Shear modulus, volume per atom and maximum zone-centre phonon frequency without LO shift of crystals of space group C2

Below are 13 crystals of space group C2. We calculated their shear modulus, volume per atom and maximum zone-centre phonon frequency without LO shift with PET-MAD-S 1.6, using UPET 0.3.1.

| crystal | shear modulus (GPa) | volume per atom (Å³) | max. phonon at Γ, no LO shift (cm⁻¹) |
|---|---|---|---|
| In2Au2SeS3 | 12.36 | 25.14 | 335 |
| Mg10GaTl | 17.30 | 22.09 | 271 |
| Mg10InTl | 18.22 | 22.69 | 255 |
| Mg10AlTl | 19.19 | 22.09 | 270 |
| Cd2Sn2Sb3P | 20.22 | 32.27 | 301 |
| In2Cu2Se3S | 21.86 | 23.68 | 290 |
| Si5Sn7 | 29.57 | 28.37 | 423 |
| Si3Ge3P8 | 36.64 | 19.50 | 487 |
| In4N3F3 | 50.22 | 14.01 | 655 |
| Re2N3F3 | 51.68 | 12.67 | 1139 |
| Al4N3F3 | 84.95 | 9.71 | 852 |
| Ta2Nb2AsP3 | 99.36 | 16.25 | 376 |
| TiTaSi2Ge2 | 109.12 | 14.95 | 362 |

In2Au2SeS3 has the lowest shear modulus of all entries. TiTaSi2Ge2 has the highest shear modulus. Compare the volume per atom and shear modulus columns. Mostly, where the volume per atom is larger, the shear modulus is lower. Take Si5Sn7 and Mg10GaTl. The volume per atom of Si5Sn7 is larger (28.37 Å³ vs. 22.09 Å³), but its shear modulus is higher (29.57 GPa vs. 17.30 GPa). This goes against the trend. The mean shear modulus is 18.24 GPa for the 3 crystals that contain magnesium. It is 51.60 GPa for the remaining crystals.